### Effective hole mass, formation energy and volume per atom for crystals that contain titanium

The table lists the effective hole mass, formation energy and volume per atom of 9 crystals that contain titanium, calculated with PBEsol in VASP 6.6.1.

```
crystal      structure  hole mass (mₑ)  formation energy (eV/atom)  volume per atom (Å³)
TiSnP2N6          Imm2            0.88                     -0.5233                 13.33
TiSnS4             I-4            0.77                     -0.6680                 25.26
TiZnBr6            R-3            0.59                     -1.1169                 25.30
Ti2SiGeN4O2         P1            1.78                     -1.5227                 14.71
TiSiPb2O6        Fm-3m            0.43                     -2.2374                 11.04
TiO2          I4_1/amd            1.40                     -3.1645                 11.35
KLaZrTiO6          I-4            1.23                     -3.2083                 12.69
HfTiO4            R-3m            0.63                     -3.2444                  9.85
Hf3TiO8           Pmm2            1.56                     -3.4699                 10.57
```

- A higher formation energy mostly goes with a larger volume per atom in this table.
- TiSnP2N6 runs against this: its formation energy is higher than that of TiZnBr6 (-0.5233 eV/atom against -1.1169 eV/atom), yet its volume per atom is smaller (13.33 Å³ against 25.30 Å³).
- For TiSnP2N6 the formation energy is -0.5233 eV/atom, the highest formation energy listed. For Hf3TiO8 it is -3.4699 eV/atom, the lowest formation energy listed.